Below are 9 crystals that contain fluorine with their formation energy, effective electron mass, band gap and density, each calculated with r2SCAN using VASP 6.6.1.

```
crystal,structure,formation energy (eV/atom),electron mass (mₑ),band gap (eV),density (g/cm³)
ZnCd2Br4F2,Pmmm,-1.43,0.30,2.4,4.15
ScAg3Cl4F2,I4/mmm,-1.60,0.59,3.0,3.24
Tl3GeF7,P4/mbm,-2.35,0.51,3.9,7.25
Ba2HI2F,P-4m2,-2.41,0.53,4.1,5.21
Cs3Bi2AsF18,P-3,-2.49,1.75,3.6,4.75
CsNiF3,cubic perovskite,-2.55,2.49,3.0,5.67
Tl3SiF7,P4/mbm,-2.68,0.47,3.9,7.12
CaZn3F8,Pm-3m,-2.89,0.45,4.6,4.83
RbNaBeF4,P6_3,-3.26,0.62,7.0,2.83
```

At 7.25 g/cm³, the density of Tl3GeF7 is the highest in the table. The lowest density belongs to RbNaBeF4, with 2.83 g/cm³. In these crystals, the effective electron mass does not follow the density in any clear way. With densities of 4.75 g/cm³ and 4.83 g/cm³, Cs3Bi2AsF18 and CaZn3F8 are close in density. Their effective electron masses, 1.75 mₑ and 0.45 mₑ, are not.